For this table we took 8 crystals that contain lead and ran r2SCAN calculations in the unnamed plane-wave code to get their volume per atom and formation energy. Unlike the other columns, the mean atomic mass needed no calculation, since the formula fixed it.

```
crystal             volume per atom (Å³)  mean atomic mass (u)  formation energy (eV/atom)
ZnPb3 (P6_3/mmc)                    27.7                   172                       0.157
GePb4Te5 (R-3m)                     33.2                   154                      -0.392
LaInPb (I4_1md)                     31.9                   154                      -0.512
ZnPbSe2 (I4/mcm)                    23.6                   108                      -0.601
MgPb2Br6 (P-31m)                    32.6                   102                      -1.337
TiPbBi2O6 (Pmm2)                    17.1                    77                      -1.750
TiSnPb2O6 (P4mm)                    13.3                    68                      -2.061
BaHf2PbO6 (P4/mmm)                  14.3                    80                      -3.188
```

There was a rough trend: a higher formation energy tended to come with a larger volume per atom. Take ZnPb3 and MgPb2Br6. ZnPb3 had a higher formation energy (0.157 eV/atom vs. -1.337 eV/atom) but a smaller volume per atom (27.7 Å³ vs. 32.6 Å³), which went against the trend. Among the 3 crystals that contain oxygen, the average volume per atom was 14.9 Å³, against 29.8 Å³ among all the others.